Volume per atom and formation energy of crystals that contain lead

The table below lists the volume per atom and formation energy of 6 crystals that contain lead, all calculated with PBE in CP2K 2026.2.

```
crystal      structure  volume per atom (Å³)  formation energy (eV/atom)
Pb2TeSe           R-3m                32.585                      −0.484
Si2Ge3SnPbC       Pmm2                23.387                       0.357
LaScPb          I4/mmm                30.702                      −0.517
PdSn2Pb2          P2/c                27.243                      −0.157
CdSn2Pb3Te6       Amm2                33.902                      −0.400
CdPtPb          P4/nmm                24.562                      −0.143
```

The lowest formation energy is found for LaScPb (−0.517 eV/atom), the highest formation energy for Si2Ge3SnPbC (0.357 eV/atom). There is a general tendency for the volume per atom to be smaller where the formation energy is higher. Compared with LaScPb, CdSn2Pb3Te6 has a higher formation energy (−0.400 eV/atom vs. −0.517 eV/atom) and still a larger volume per atom (33.902 Å³ vs. 30.702 Å³), contrary to the trend. The 3 crystals that contain tin have a mean formation energy of −0.067 eV/atom, compared with −0.381 eV/atom for the rest. PBE usually gives volumes slightly larger than measured ones, and therefore densities that are slightly too low.